These 10 crystals of space group Pmn2_1 are listed with their formation energy and volume per atom, which we calculated with MACE-MPA-0 in MACE.

```json
[
  {"crystal": "Ti2Ni2SiGe", "formation energy (eV/atom)": -0.764, "volume per atom (Å³)": 13.70},
  {"crystal": "CuAgPdSn", "formation energy (eV/atom)": -0.167, "volume per atom (Å³)": 16.63},
  {"crystal": "LaSc2AlO6", "formation energy (eV/atom)": -3.353, "volume per atom (Å³)": 12.36},
  {"crystal": "NiPtGe2", "formation energy (eV/atom)": -0.379, "volume per atom (Å³)": 15.44},
  {"crystal": "InHO2", "formation energy (eV/atom)": -1.560, "volume per atom (Å³)": 10.44},
  {"crystal": "Ga6CoIr", "formation energy (eV/atom)": -0.326, "volume per atom (Å³)": 16.81},
  {"crystal": "FeCo2WP2", "formation energy (eV/atom)": -0.486, "volume per atom (Å³)": 11.43},
  {"crystal": "VCo2MoSi2", "formation energy (eV/atom)": -0.561, "volume per atom (Å³)": 12.19},
  {"crystal": "TiCo2MoSi2", "formation energy (eV/atom)": -0.696, "volume per atom (Å³)": 12.65},
  {"crystal": "MnCdTe2", "formation energy (eV/atom)": -0.318, "volume per atom (Å³)": 34.99}
]
```

MnCdTe2 has the largest volume per atom in the table, 34.99 Å³, while InHO2 has the smallest, 10.44 Å³. Crystals with a larger volume per atom tend to have a higher formation energy as well, though not in every case. The trend fails for Ti2Ni2SiGe and FeCo2WP2. Ti2Ni2SiGe leads in volume per atom, 13.70 Å³ to 11.43 Å³, and yet its formation energy of −0.764 eV/atom is lower than the −0.486 eV/atom of FeCo2WP2. The volume per atom barely separates LaSc2AlO6 (12.36 Å³) from VCo2MoSi2 (12.19 Å³). The formation energy does: −3.353 eV/atom against −0.561 eV/atom.